For 11 crystals that contain aluminium, the bulk modulus, maximum zone-centre phonon frequency without LO shift, transverse speed of sound and elastic constant C44 were calculated with SevenNet-0+D3(BJ). The calculations were performed with SevenNet, and the results are collected in the table.

| crystal | structure | bulk modulus (GPa) | max. phonon at Γ, no LO shift (cm⁻¹) | transverse speed of sound (km/s) | C44 (GPa) |
|---|---|---|---|---|---|
| AlGaIn2Sb4 | R3m | 45 | 282.97 | 1.539 | 12.28 |
| AlGa3In2Sb6 | P3m1 | 45 | 288.50 | 1.613 | 13.28 |
| AlGa3Sb2As2 | P3m1 | 55 | 291.03 | 1.928 | 15.56 |
| Al2GaInSe6 | R3 | 78 | 309.46 | 1.892 | 15.01 |
| SrLi3AlTe4 | P-43m | 26 | 368.74 | 1.613 | 8.59 |
| AlGa4P5 | R3m | 80 | 391.89 | 2.677 | 23.84 |
| AlInCdO4 | R3m | 154 | 634.35 | 2.287 | 18.79 |
| AlGaIn2O6 | R-3 | 150 | 655.03 | 3.429 | 66.68 |
| Lu2AlGaO6 | R3 | 188 | 659.39 | 3.179 | 79.69 |
| AlInO3 | R3c | 170 | 669.75 | 3.774 | 79.37 |
| ZrAl2PbO6 | P4/mmm | 210 | 871.37 | 3.801 | 106.75 |

Where the transverse speed of sound is higher, the maximum zone-centre phonon frequency without LO shift is mostly higher too. Counter to this tendency, the maximum zone-centre phonon frequency without LO shift of AlGa3Sb2As2 (291.03 cm⁻¹) is lower than that of SrLi3AlTe4 (368.74 cm⁻¹), even though the transverse speed of sound of AlGa3Sb2As2 is higher (1.928 km/s vs 1.613 km/s). A mean maximum zone-centre phonon frequency without LO shift of 697.98 cm⁻¹ is obtained for the 5 crystals that contain oxygen, compared with 322.10 cm⁻¹ for the rest.